The following table covers 10 point defects in crystals that contain hafnium and gives their density of states near the Fermi level, distance to the site's neighbours and change in volume per atom as calculated with r2SCAN+SOC in the unnamed code.

```
crystal    crystal structure                      defect  DOS within 0.4 eV of the Fermi level (states/eV per atom)  mean distance to neighbours (Å)  change in volume (%)
HfB2                  P6/mmm   W-doped, cell of 24 atoms                                                        0.2                            2.478                  −1.8
HfTiSiC                   Pm  In-doped, cell of 32 atoms                                                        0.4                            2.715                   2.1
HfWN2                  P-6m2                      25% Zr                                                        0.1                            2.359                   0.5
Hf4Co7Ge6              Im-3m                    14.3% Ni                                                        0.5                            2.508                   0.9
HfNi2Si2              I4/mmm   W-doped, cell of 45 atoms                                                        0.5                            2.930                  −1.0
HfN                rock salt  As-doped, cell of 54 atoms                                                        0.3                            2.470                   2.5
Hf2Ti5N7                C2/m  Sn-doped, cell of 28 atoms                                                        0.4                            2.187                   2.4
ZrHf3                   Pmm2                      25% Nb                                                        0.9                            3.131                  −1.5
HfC                rock salt  Na-doped, cell of 32 atoms                                                        0.2                            2.432                   0.7
HfSi                    Pnma                      25% Nb                                                        0.3                            2.700                  −2.4
```

- ZrHf3 with 25% Nb tops the table in density of states near the Fermi level with 0.9 states/eV per atom. HfWN2 with 25% Zr sits at the bottom with 0.1 states/eV per atom.
- A higher density of states near the Fermi level usually goes with a larger distance to the site's neighbours in this set.
- Sn-doped Hf2Ti5N7 and W-doped HfB2 go the other way. Sn-doped Hf2Ti5N7 has the higher density of states near the Fermi level, 0.4 states/eV per atom against 0.2 states/eV per atom, and still its distance to the site's neighbours is smaller, 2.187 Å against 2.478 Å.